For this exercise we computed the volume per atom, density, Debye temperature and elastic constant C12 of 13 crystals that contain arsenic with r2SCAN, using the unnamed plane-wave code, and collected the results in the following table.

| crystal | structure | volume per atom (Å³) | density (g/cm³) | elastic Debye temperature (K) | C12 (GPa) |
|---|---|---|---|---|---|
| BaCd2As2 | P-3m1 | 27.70 | 6.14 | 240.8 | 29.09 |
| In4As3P | P-43m | 27.77 | 5.34 | 260.4 | 47.22 |
| In3AsP2 | I-4m2 | 26.64 | 5.00 | 282.9 | 28.34 |
| NaAsSe2 | R-3m | 23.05 | 4.61 | 293.9 | 22.59 |
| Ga2InAs2P | P3m1 | 23.75 | 5.07 | 327.0 | 40.11 |
| AlInAsP | P3m1 | 24.23 | 4.24 | 340.5 | 48.70 |
| In6AsN5 | P31m | 17.25 | 6.69 | 346.9 | 90.37 |
| Al3Ga2InAs6 | P31m | 23.67 | 4.59 | 347.2 | 48.09 |
| MgSiAs2 | I-42d | 23.39 | 3.59 | 348.5 | 45.46 |
| Cu3AsS4 | I-42m | 18.11 | 4.51 | 356.0 | 66.77 |
| TaAs2 | I4/mmm | 16.63 | 11.01 | 363.9 | 111.45 |
| ZnSiAs2 | I-42d | 21.48 | 4.70 | 381.8 | 52.03 |
| Al5GaAs6 | P31m | 22.87 | 3.96 | 389.2 | 50.05 |

Of all the crystals here, Al5GaAs6 has the highest Debye temperature (389.2 K), while BaCd2As2 has the lowest (240.8 K). Crystals with a larger volume per atom tend to have a lower Debye temperature. Contrary to this tendency, Al5GaAs6 has a larger volume per atom than In6AsN5 (22.87 Å³ against 17.25 Å³), while its Debye temperature is higher (389.2 K against 346.9 K).